## Mean nearest-neighbour distance, layer spacing, energy above the bulk and net spin moment per atom for a set of sheets that contain tellurium

Below are the mean nearest-neighbour distance, layer spacing, energy above the bulk and net spin moment per atom of 7 sheets that contain tellurium. They come from rev-vdW-DF2 calculations in VASP.

| crystal | form | mean nearest-neighbour distance (Å) | layer spacing (Å) | energy above the bulk (J/m²) | net moment per atom (μB) |
|---|---|---|---|---|---|
| FeTe | 2 layers | 2.5589 | 6.55 | 0.44 | 1.000 |
| MnFeTe2 | 4 layers | 2.5726 | 6.47 | 0.47 | 0.951 |
| CrTe2 | 5 layers | 2.6840 | 6.10 | 0.56 | 0.808 |
| CrTeSe | 3 layers | 2.5432 | 6.18 | 0.47 | 0.784 |
| MnBi2Te2Se2 | 2 layers | 2.8848 | 13.30 | 0.35 | 0.714 |
| HfVTe4 | 2 layers | 2.7693 | 6.63 | 0.43 | 0.228 |
| HfVTe2S2 | 2 layers | 2.5471 | 6.43 | 0.42 | 0.204 |

The energy above the bulk ranges from 0.35 J/m² for MnBi2Te2Se2 to 0.56 J/m² for CrTe2. A trend links the two properties. When the layer spacing is larger, the energy above the bulk is usually lower. FeTe and HfVTe2S2 go against this trend. The layer spacing of FeTe is larger (6.55 Å against 6.43 Å). Yet its energy above the bulk is higher: 0.44 J/m² against 0.42 J/m².